**Calculated elastic constant C44, shear modulus, maximum zone-centre phonon frequency without LO shift and mean nearest-neighbour distance for crystals that contain silicon**

Each row gives elastic constant C44, shear modulus, maximum zone-centre phonon frequency without LO shift and mean nearest-neighbour distance for one of 17 crystals that contain silicon. The numbers were calculated with MACE-MPA-0, using MACE.

| crystal | structure | C44 (GPa) | shear modulus (GPa) | max. phonon at Γ, no LO shift (cm⁻¹) | mean nearest-neighbour distance (Å) |
|---|---|---|---|---|---|
| MoSi2 | I4/mmm | 154.3 | 174.5 | 386.77 | 2.61 |
| ZrNiRuSi2 | I-4m2 | 88.4 | 83.3 | 449.51 | 2.45 |
| PdPtSi | P3m1 | 79.1 | 56.5 | 322.63 | 2.45 |
| HfPtSi | half-Heusler | 71.6 | 62.9 | 273.83 | 2.64 |
| HfTiSiGeO8 | I-4m2 | 70.8 | 70.4 | 984.29 | 1.76 |
| HfSi3PbO9 | P-6c2 | 47.1 | 48.2 | 1051.04 | 1.74 |
| Si3P4 | P-43m | 45.7 | 37.0 | 438.58 | 2.28 |
| SmAuSi | P4/nmm | 43.8 | 41.5 | 243.84 | 2.84 |
| TaNbSiC | R3m | 40.5 | 52.5 | 552.77 | 2.32 |
| Li2ZnSi3 | P3m1 | 34.9 | 28.4 | 328.23 | 2.51 |
| Si5Ge5C2 | P3m1 | 34.5 | 33.0 | 643.73 | 2.16 |
| NiIrRuSi6 | P3m1 | 25.5 | 23.2 | 343.74 | 2.40 |
| Ti3AlSi | Pm-3m | 20.9 | 46.5 | 582.53 | 2.47 |
| SiSn | R-3m | 18.7 | 17.9 | 354.63 | 2.55 |
| NbSi4Ge4C | R3m | 16.8 | 19.5 | 528.67 | 2.26 |
| SiGe3Sn6 | R3m | 14.0 | 15.7 | 283.69 | 2.66 |
| PdIrRuSi6 | P3m1 | 11.8 | 18.3 | 323.77 | 2.45 |

On the whole, the shear modulus is higher in crystals whose elastic constant C44 is higher. An example against the trend: Li2ZnSi3 has an elastic constant C44 of 34.9 GPa, Ti3AlSi one of 20.9 GPa. The shear modulus of Li2ZnSi3 is 28.4 GPa, which is lower than 46.5 GPa for Ti3AlSi. Likewise, PdPtSi and HfTiSiGeO8 do not follow the tendency. The elastic constant C44 is higher for PdPtSi (79.1 GPa) than for HfTiSiGeO8 (70.8 GPa). The shear modulus of PdPtSi is nonetheless lower (56.5 GPa vs. 70.4 GPa). Of all entries, MoSi2 has the highest elastic constant C44, 154.3 GPa. PdIrRuSi6 has the lowest one, 11.8 GPa.